# Table of mean nearest-neighbour distance and band gap for sheets that contain strontium

Here we look at 10 sheets that contain strontium. Their mean nearest-neighbour distance and band gap were calculated with PBEsol in VASP and are given in the table.

```
crystal,mean nearest-neighbour distance (Å),band gap (eV)
Sr3SO6,1.8835,2.6
SrPbPBr,2.8860,1.4
SrZrTe6,3.0667,0.0
BaSr3I4F4,2.8044,4.3
SrPbPI,2.9670,1.1
Ba3SrI4F4,2.8662,4.1
SrHfTe6,3.0508,0.0
SrPbPCl,2.8115,1.5
BaSrI2F2,2.8323,4.3
SrIF,2.7863,4.5
```

The mean nearest-neighbour distance spans from 1.8835 Å for Sr3SO6 to 3.0667 Å for SrZrTe6. On the whole, the mean nearest-neighbour distance goes down as the band gap goes up: where the band gap is larger, the mean nearest-neighbour distance tends to be smaller. The tendency does not hold everywhere. Compare BaSrI2F2 and Sr3SO6: the band gap is 4.3 eV for BaSrI2F2 and 2.6 eV for Sr3SO6, while the mean nearest-neighbour distance is 2.8323 Å for BaSrI2F2 and 1.8835 Å for Sr3SO6, so the mean nearest-neighbour distance of BaSrI2F2 is larger.